Listed below are 12 point defects in crystals that contain oxygen with their distance to the site's neighbours and change in volume per atom, as calculated with MACE-MPA-0+D3(BJ) in MACE.

```
crystal   crystal structure                      defect  mean distance to neighbours (Å)  change in volume (%)
AlPO4                C222_1  Pb-doped, cell of 24 atoms                           2.2809                12.787
Al2O3                  R-3c  Cd-doped, cell of 40 atoms                           2.1894                 3.570
Mn3Zn2O8             P6_3mc  Ag-doped, cell of 26 atoms                           2.1064                 2.768
ZrO2                 P2_1/c  Ce-doped, cell of 24 atoms                           2.2811                 2.610
TiSiO4                 Cmmm                     12.5% F                           2.0557                 2.077
BaTiO3                 Amm2                    12.5% Zr                           2.1087                 2.004
AlInO3                  R32   N-doped, cell of 40 atoms                           1.9981                 0.677
Ta2O5                  Cmmm   F-doped, cell of 28 atoms                           2.0365                 0.191
SnO2               P4_2/mnm   N-doped, cell of 24 atoms                           2.0464                 0.188
MgZn4O5                 R3m  Ga-doped, cell of 30 atoms                           1.8892                 0.174
In2O3                  R-3c  Sn-doped, cell of 30 atoms                           2.1319                -0.213
Cu3AgO2                R-3m  Li-doped, cell of 24 atoms                           1.7900                -2.096
```

The crystals with the larger distance to the site's neighbours generally also had the larger change in volume per atom. An exception was Sn-doped In2O3: its distance to the site's neighbours of 2.1319 Å was larger than the 1.9981 Å of N-doped AlInO3, yet its change in volume per atom, -0.213 %, was smaller than that of N-doped AlInO3, 0.677 %. Another exception was found for Ce-doped ZrO2 and Cd-doped Al2O3. Although Ce-doped ZrO2 had the larger distance to the site's neighbours, at 2.2811 Å compared with 2.1894 Å for Cd-doped Al2O3, its change in volume per atom (2.610 %) was smaller than that of Cd-doped Al2O3 (3.570 %). The distance to the site's neighbours was almost equal for Pb-doped AlPO4 (2.2809 Å) and Ce-doped ZrO2 (2.2811 Å), whereas the change in volume per atom was distinctly different (12.787 % and 2.610 %).